Unnamed-code calculations with LDA supplied the formation energy and band gap of the 18 crystals that contain zirconium tabulated below.

```
crystal                    formation energy (eV/atom)  band gap (eV)
ZrSiGe4Sn2 (Pm)                                  0.21          0.000
Zr2Si3Sn2C3 (R3m)                                0.21          0.000
ZrTlCuN2 (P-4m2)                                -0.43          0.000
ZrTi2VSi4 (Pmmm)                                -0.53          0.000
ZrHfC (Pmn2_1)                                  -0.64          0.000
ZrSnSe2S2 (P2/m)                                -0.92          0.000
Zr2HfWBr12 (R-3m)                               -1.17          0.000
Zr3CN (R3m)                                     -1.27          0.000
ZrTi4Nb3N8 (R3m)                                -1.86          0.000
ZrSiGe2O8 (Imm2)                                -2.61          2.350
PbZrO3 (cubic perovskite)                       -2.72          2.361
Zr3SiO8 (P4/mmm)                                -3.24          0.686
NaLaZr2O6 (Amm2)                                -3.47          3.373
SrCaZr2O6 (P4/mmm)                              -3.52          3.305
BaLaZr2O6 (Fm-3m)                               -3.53          0.000
ZrHfSi2O8 (I-4m2)                               -3.54          4.852
Zr3TiO8 (P4/mmm)                                -3.61          1.454
BaSrZr2O6 (R3m)                                 -3.63          3.334
```

A larger band gap goes, on the whole, with a lower formation energy. Compared with BaLaZr2O6, ZrSiGe2O8 has a larger band gap, 2.350 eV against 0.000 eV. Even so, its formation energy of -2.61 eV/atom is higher than that of BaLaZr2O6, -3.53 eV/atom. A mean formation energy of -3.32 eV/atom holds for the 9 crystals that contain oxygen. For the remaining crystals it is -0.71 eV/atom.

Some of these crystals exist only on paper, and calculations like these do not tell whether all of them can be made.